This table holds effective electron mass and band gap of 7 crystals that contain oxygen. None of it is measured. I calculated everything with PBEsol in CP2K. The geometries come from an earlier r2SCAN relaxation. The mean atomic mass follows from the formula alone.

<table>
<tr><th>crystal</th><th>structure</th><th>electron mass (mₑ)</th><th>band gap (eV)</th><th>mean atomic mass (u)</th></tr>
<tr><td>Rb4GeO4</td><td>P-1</td><td>0.37</td><td>2.499</td><td>53</td></tr>
<tr><td>KLaZrSnO6</td><td>P-42c</td><td>0.50</td><td>2.980</td><td>48</td></tr>
<tr><td>Mg3Hf2O7</td><td>Cmc2_1</td><td>0.39</td><td>4.402</td><td>45</td></tr>
<tr><td>WGeO5</td><td>Pm</td><td>0.64</td><td>0.823</td><td>48</td></tr>
<tr><td>Hf3GeO8</td><td>Pmmm</td><td>0.35</td><td>1.519</td><td>61</td></tr>
<tr><td>Li2ZrTeO6</td><td>R3</td><td>0.78</td><td>3.054</td><td>33</td></tr>
<tr><td>Bi4S3O3</td><td>P2/m</td><td>0.26</td><td>0.389</td><td>98</td></tr>
</table>

A larger effective electron mass tends to go with a lower mean atomic mass, though not in every case. Compare WGeO5 and Mg3Hf2O7. The effective electron mass of WGeO5 is larger (0.64 mₑ against 0.39 mₑ), but its mean atomic mass, 48 u, is higher than that of Mg3Hf2O7, 45 u. Of all entries, Li2ZrTeO6 has the largest effective electron mass (0.78 mₑ) and Bi4S3O3 the smallest (0.26 mₑ).

With PBEsol, calculated band gaps usually come out smaller than measured.